### The net spin moments per atom of crystals of space group Pmna

The following table lists 7 crystals of space group Pmna together with their net spin moments per atom, values that were obtained from r2SCAN calculations carried out in VASP 6.6.1. The crystal structures used in these calculations had previously been relaxed with PBE+U. The mean atomic mass requires no calculation, since it is fixed by the chemical formula alone.

| crystal | mean atomic mass (u) | net moment per atom (μB) |
|---|---|---|
| Cr5TlO8 | 42 | 1.21 |
| V5AgO8 | 35 | 0.71 |
| FeAs2O6 | 34 | 0.44 |
| NaCrGa4O8 | 34 | 0.21 |
| NaMn2Ga3O8 | 34 | 0.00 |
| LiGa3Fe2O8 | 33 | 0.00 |
| NaGa3Co2O8 | 34 | 0.00 |

Looking across the table, the mean atomic mass is mostly higher where the net spin moment per atom is larger, even if this does not hold for every pair of crystals.